Consider the following 10 crystals of space group P-6m2. Their densities of states near the Fermi level were calculated using PySCF at the LDA level, and the results are given in the table. The crystal structures had been relaxed beforehand with PBE+D3(BJ). The mean atomic mass is not a result of the calculations. It follows directly from the chemical formula.

<table>
<tr><th>crystal</th><th>mean atomic mass (u)</th><th>DOS within 0.2 eV of the Fermi level (states/eV per atom)</th></tr>
<tr><td>ZnSiN2</td><td>30.37</td><td>0.269</td></tr>
<tr><td>ZnGeN2</td><td>41.51</td><td>0.337</td></tr>
<tr><td>TaMoS4</td><td>67.52</td><td>0.383</td></tr>
<tr><td>NbWS4</td><td>67.50</td><td>0.410</td></tr>
<tr><td>NbMoTe2Se2</td><td>100.33</td><td>0.794</td></tr>
<tr><td>WPBr</td><td>98.24</td><td>0.801</td></tr>
<tr><td>YNbTe2Se2</td><td>99.16</td><td>0.821</td></tr>
<tr><td>TaWTe2Se2</td><td>129.66</td><td>0.822</td></tr>
<tr><td>NbSeS</td><td>67.98</td><td>0.895</td></tr>
<tr><td>NbPI</td><td>83.59</td><td>0.938</td></tr>
</table>

Crystals with a higher density of states near the Fermi level tend, on the whole, to have a higher mean atomic mass as well. This does not hold for every pair. Although the density of states near the Fermi level of NbSeS (0.895 states/eV per atom) is higher than that of NbMoTe2Se2 (0.794 states/eV per atom), the mean atomic mass of NbSeS is lower: 67.98 u against 100.33 u. Averaged over the 4 crystals that contain selenium, the density of states near the Fermi level comes to 0.833 states/eV per atom, compared with 0.523 states/eV per atom for the rest. These calculations say nothing about whether each crystal can be made, and a number of them exist only on paper.